### Crystals of four elements: band gap, density and volume per atom

This table summarizes band gap, density and volume per atom of 7 crystals of four elements, as computed at the PBE0 level with the unnamed plane-wave code.

| crystal | structure | band gap (eV) | density (g/cm³) | volume per atom (Å³) |
|---|---|---|---|---|
| ZrTi3Ni4Ge4 | P-43m | 1.49 | 6.94 | 15.16 |
| ZrTiNi2Ge2 | P-4m2 | 1.46 | 7.10 | 15.66 |
| Zr3TiNi4Ge4 | P-43m | 1.45 | 7.26 | 16.14 |
| Cu2HgGeS4 | I-42m | 1.86 | 5.45 | 20.14 |
| Zn2GePbP4 | I-4 | 1.89 | 5.06 | 21.92 |
| ZnCdSi2As4 | I-4 | 2.31 | 4.86 | 22.77 |
| Al2CuAgTe4 | I-42m | 2.14 | 5.25 | 29.08 |

A larger band gap mostly goes with a larger volume per atom, though not in every case. For ZrTi3Ni4Ge4 and Zr3TiNi4Ge4, the trend is reversed: 1.49 eV against 1.45 eV in band gap, but 15.16 Å³ against 16.14 Å³ in volume per atom, so the volume per atom of ZrTi3Ni4Ge4 is smaller.